### Crystals that contain calcium: volume per atom, shear modulus and band gap

This page collects calculated volume per atom, shear modulus and band gap for 8 crystals that contain calcium. The calculations used PBE as implemented in VASP 6.6.1. Unlike the other columns, the mean atomic mass needs no calculation and follows from the formula.

| crystal | structure | volume per atom (Å³) | shear modulus (GPa) | mean atomic mass (u) | band gap (eV) |
|---|---|---|---|---|---|
| Ca2Si | antifluorite | 30.715 | 24.7 | 36.1 | 0.6 |
| CaCl2 | Pnnm | 29.105 | 12.1 | 37.0 | 5.4 |
| CaMgRh4O8 | F-43m | 12.150 | 40.3 | 43.1 | 1.1 |
| Ca3Se2S | P3m1 | 25.676 | 30.1 | 51.7 | 2.0 |
| CaGe2 | R-3m | 24.030 | 31.8 | 61.8 | 0.0 |
| Cs2CaHgF6 | Fm-3m | 19.819 | 18.8 | 62.0 | 3.3 |
| CaSn3S4 | Pm-3m | 24.517 | 30.9 | 65.6 | 0.0 |
| CsRbCaZnBr6 | F-43m | 34.031 | 10.3 | 80.3 | 2.5 |

At the two ends of the shear modulus range are CaMgRh4O8, with 40.3 GPa, and CsRbCaZnBr6, with 10.3 GPa. There is a general tendency for the shear modulus to be lower in crystals where the band gap is larger. CaMgRh4O8 goes against this tendency. Its band gap is larger than that of CaSn3S4 (1.1 eV against 0.0 eV), yet its shear modulus is higher (40.3 GPa against 30.9 GPa).